The following 11 crystals of space group R3m were calculated with r2SCAN. The program was the unnamed code. The table shows their band gap, elastic constant C11 and Young's modulus. Such calculations do not settle whether these crystals can all be made. Some have only been described on paper.

\begin{tabular}{lrrr}
\hline
crystal & band gap (eV) & C11 (GPa) & Young's modulus (GPa) \\
\hline
CsClO3 & 5.8 & 35.94 & 24.6 \\
Hg2TeSe & 0.0 & 66.30 & 35.9 \\
Cd2TeSe & 0.6 & 68.68 & 39.4 \\
Sn4Te3S5 & 0.0 & 64.56 & 46.6 \\
HgZnTe2 & 0.4 & 70.53 & 47.7 \\
MgInAsSe & 1.0 & 93.19 & 59.1 \\
Zn2TeSe & 1.0 & 97.88 & 70.0 \\
In3BAs2P2 & 0.0 & 102.87 & 81.0 \\
GaIn3As2P2 & 0.5 & 117.74 & 88.5 \\
InBSbP & 0.7 & 144.08 & 121.4 \\
V2MnCoSb2 & 0.4 & 250.95 & 177.8 \\
\hline
\end{tabular}

Of all entries, V2MnCoSb2 has the highest Young's modulus (177.8 GPa). At the other end stands CsClO3, with 24.6 GPa. Crystals with a higher elastic constant C11 tend to have a higher Young's modulus as well. The rule is not strict. Hg2TeSe is an exception. Its elastic constant C11 is higher than that of Sn4Te3S5 (66.30 GPa against 64.56 GPa). Yet its Young's modulus, 35.9 GPa, is lower than that of Sn4Te3S5, 46.6 GPa. Of the crystals listed, 5 contain tellurium. Their mean Young's modulus is 47.9 GPa. The mean for the remainder is 92.1 GPa.